# Films that contain aluminium: surface energy and mean nearest-neighbour distance

The table lists the surface energy and mean nearest-neighbour distance of 11 films that contain aluminium, calculated with PET-OMAD-S in UPET.

| crystal | crystal structure | film | surface energy (J/m²) | mean nearest-neighbour distance (Å) |
|---|---|---|---|---|
| AlBPN(11-20) | P3m1 | 11.1 Å | 1.4 | 1.7235 |
| Al2Cu(101) | I4/mcm | 5.7 Å | 1.2 | 2.4716 |
| TiAl2(100) | Cmmm | 5.9 Å | 1.9 | 2.7227 |
| Al2Pd(111) | antifluorite | 13.7 Å | 1.1 | 2.5126 |
| Al2GaAsP2(010) | Imm2 | 7.8 Å | 0.9 | 2.3558 |
| Zr2AlC(10-10) | P6_3/mmc | 11.4 Å | 2.2 | 2.3943 |
| Nb2AlC(11-20) | P6_3/mmc | 7.7 Å | 2.7 | 2.2640 |
| AlRh(110) | CsCl type | 10.6 Å | 1.9 | 2.5257 |
| Al6As5P(010) | Cm | 18.0 Å | 0.8 | 2.4132 |
| InAlN2(010) | Pna2_1 | 16.6 Å | 1.8 | 1.9343 |
| AlBN2(11-20) | P3m1 | 4.3 Å | 1.5 | 1.5735 |

The surface energy and the mean nearest-neighbour distance show no consistent connection here. TiAl2(100) has the largest mean nearest-neighbour distance in the table (2.7227 Å), and AlBN2(11-20) has the smallest mean nearest-neighbour distance (1.5735 Å).